The mean nearest-neighbour distance, surface energy and work function in this table come from PBEsol calculations in GPAW and cover 12 films with (100) faces.

```
crystal,crystal structure,film,mean nearest-neighbour distance (Å),surface energy (J/m²),work function (eV)
CoB(100),Pnma,12.7 Å,1.9370,3.5,4.422
NbWSi4(100),Cmmm,6.9 Å,2.5683,2.4,4.266
RuAs2(100),Pnnm,10.9 Å,2.3943,2.3,4.821
TiPtSi2(100),Pmn2_1,5.3 Å,2.4666,1.9,4.508
Pt2Ge3(100),Pnma,8.2 Å,2.4632,1.9,4.864
ZrAl3(100),I4/mmm,10.0 Å,2.8165,1.9,4.317
CuAu(100),Pmmn,8.4 Å,2.5499,1.5,4.835
PtF4(100),Fdd2,11.6 Å,1.8915,1.0,8.033
SrPtGe3(100),I4mm,4.5 Å,2.6467,0.9,4.050
BaAl4(100),I4/mmm,18.1 Å,2.8284,0.9,3.492
MgPb(100),C2/m,21.9 Å,3.1319,0.4,3.788
K3AuGe4(100),Pmmn,9.9 Å,2.7889,0.4,2.950
```

Mean nearest-neighbour distance ranges from 1.8915 Å for PtF4(100) up to 3.1319 Å for MgPb(100). I see a general tendency for a larger mean nearest-neighbour distance to go with a smaller work function. One exception is CuAu(100): its mean nearest-neighbour distance is larger than that of CoB(100) (2.5499 Å against 1.9370 Å), yet its work function is larger (4.835 eV against 4.422 eV). I also found ZrAl3(100) and SrPtGe3(100) going against it. With 2.8165 Å against 2.6467 Å, ZrAl3(100) has a larger mean nearest-neighbour distance than SrPtGe3(100), while its work function of 4.317 eV is larger than that of SrPtGe3(100), which is 4.050 eV.